Crystals of three elements, calculated volume per atom and density

The following volume per atom and density of 16 crystals of three elements come from calculations I ran in VASP 6.6.1 with PBE. The mean atomic mass is not a calculated result but follows directly from the formula.

```
crystal   structure  mean atomic mass (u)  volume per atom (Å³)  density (g/cm³)
Mg2Si3N3       Cmm2                 21.86                  14.0             2.59
Rb4BaSe3      P-6m2                 89.51                  50.4             2.95
MgCdS        P4/mmm                 56.26                  31.0             3.01
Al2BN3         P3m1                 17.80                   9.1             3.23
SrCaF4          P-1                 33.95                  15.4             3.66
BaSrAl4       F-43m                 55.48                  24.9             3.70
MgZrH4         Cmmm                 19.93                   8.4             3.95
TiMoSi6        Amm2                 39.04                  14.7             4.42
Mg3Sn2N2     I4/mmm                 48.34                  18.0             4.46
MgZn5O6        P3m1                 37.27                  12.3             5.01
MgNb2O4       P-6m2                 39.16                  12.9             5.03
Bi2TeO3       P-62m                 98.93                  32.5             5.06
BeCd3Te4         Cm                107.08                  32.5             5.46
Y2Be2Pb      P4/mmm                 80.61                  22.9             5.86
Cd3HgTe4      P-43m                131.03                  36.4             5.98
TaAlO3        F-43m                 51.19                  11.4             7.44
```

I find the largest value of volume per atom for Rb4BaSe3, 50.4 Å³, and the smallest for MgZrH4, 8.4 Å³. Where the mean atomic mass is higher, the volume per atom tends to be larger too. TaAlO3 and SrCaF4 go against this: TaAlO3 has the higher mean atomic mass of the two (51.19 u against 33.95 u), yet its volume per atom is smaller (11.4 Å³ against 15.4 Å³). Taking only the 3 crystals that contain tellurium, the mean volume per atom is 33.8 Å³, compared with 18.9 Å³ for all other entries.